Crystals that contain scandium: effective electron mass and density

Here are effective electron mass and density for 11 crystals that contain scandium. The calculations used PBEsol and were carried out in the unnamed code.

| crystal | structure | electron mass (mₑ) | density (g/cm³) |
|---|---|---|---|
| YScSi2O7 | C2/c | 2.47 | 3.730 |
| LaScGa2O6 | I-42m | 1.62 | 6.392 |
| Y7ScO12 | Pm | 0.72 | 5.782 |
| Sr2ScBiO6 | C2/c | 0.54 | 6.372 |
| Sc3InN4 | C2/m | 0.48 | 5.518 |
| LuScGe2O7 | C2 | 0.45 | 5.596 |
| Sc2ZrPbO6 | P4/mmm | 0.42 | 6.469 |
| RbScSeO | Pmm2 | 0.42 | 3.579 |
| YSc3InN5 | R3m | 0.34 | 5.633 |
| Sc2Zn2GaInO8 | Cm | 0.26 | 5.249 |
| NaScZn4N4 | P2/m | 0.14 | 5.698 |

The density ranges from 3.579 g/cm³ for RbScSeO to 6.469 g/cm³ for Sc2ZrPbO6. Sorting by density gives no clear order in effective electron mass.